This table lists change in volume per atom, substitution energy, maximum gap near the Fermi level and distance to the site's neighbours for 12 calcium-doped crystals. All values were calculated with PBEsol in VASP.

| crystal | crystal structure | defect | change in volume (%) | substitution energy (eV) | max. gap near the Fermi level (eV) | mean distance to neighbours (Å) |
|---|---|---|---|---|---|---|
| LiNbO3 | R3c | Ca-doped, cell of 40 atoms | 3.25 | 7.871 | 2.718 | 2.270 |
| Sc2AlN3 | Immm | Ca-doped, cell of 30 atoms | 1.85 | 3.655 | 0.608 | 2.314 |
| CsKH2F4 | I422 | Ca-doped, cell of 32 atoms | 1.82 | 0.756 | 6.094 | 2.400 |
| Y2ScInN4 | R-3m | Ca-doped, cell of 32 atoms | 1.60 | 3.006 | 0.911 | 2.423 |
| ScIn3O6 | R3 | Ca-doped, cell of 40 atoms | 1.55 | 4.027 | 2.026 | 2.298 |
| YSb | zinc blende | Ca-doped, cell of 32 atoms | 0.59 | 0.933 | 1.342 | 3.108 |
| NaLaTi2O6 | I-42m | Ca-doped, cell of 40 atoms | 0.32 | -2.456 | 2.202 | 2.685 |
| La2YAlO6 | R-3 | Ca-doped, cell of 40 atoms | 0.08 | 3.649 | 4.350 | 2.251 |
| YGaN2 | P-4m2 | Ca-doped, cell of 32 atoms | -0.11 | 2.491 | 0.493 | 2.283 |
| KMgP | Cmme | Ca-doped, −4.5% biaxial strain in the (110) plane, cell of 24 atoms | -0.60 | 0.563 | 1.591 | 3.421 |
| Sr2PH | P3m1 | Ca-doped, cell of 36 atoms | -0.82 | 0.157 | 1.488 | 2.875 |
| K4CdAs2 | R-3m | Ca-doped, cell of 28 atoms | -2.75 | -0.189 | 0.548 | 3.616 |

The substitution energy ranges from -2.456 eV for Ca-doped NaLaTi2O6 to 7.871 eV for Ca-doped LiNbO3. The distances to the site's neighbours mostly run against the substitution energies. A crystal with a higher substitution energy usually has a smaller distance to the site's neighbours. Ca-doped KMgP and Ca-doped NaLaTi2O6 run against this tendency. The substitution energy of Ca-doped KMgP is higher, at 0.563 eV against -2.456 eV. Yet its distance to the site's neighbours is larger, at 3.421 Å against 2.685 Å. A further case runs against the tendency. For Ca-doped Sc2AlN3, the substitution energy is 3.655 eV, and for Ca-doped YGaN2 it is 2.491 eV. The distance to the site's neighbours of Ca-doped Sc2AlN3 is larger, at 2.314 Å compared to 2.283 Å for Ca-doped YGaN2.

Only neutral defects are included. The reservoir for exchanged atoms is the pure elements.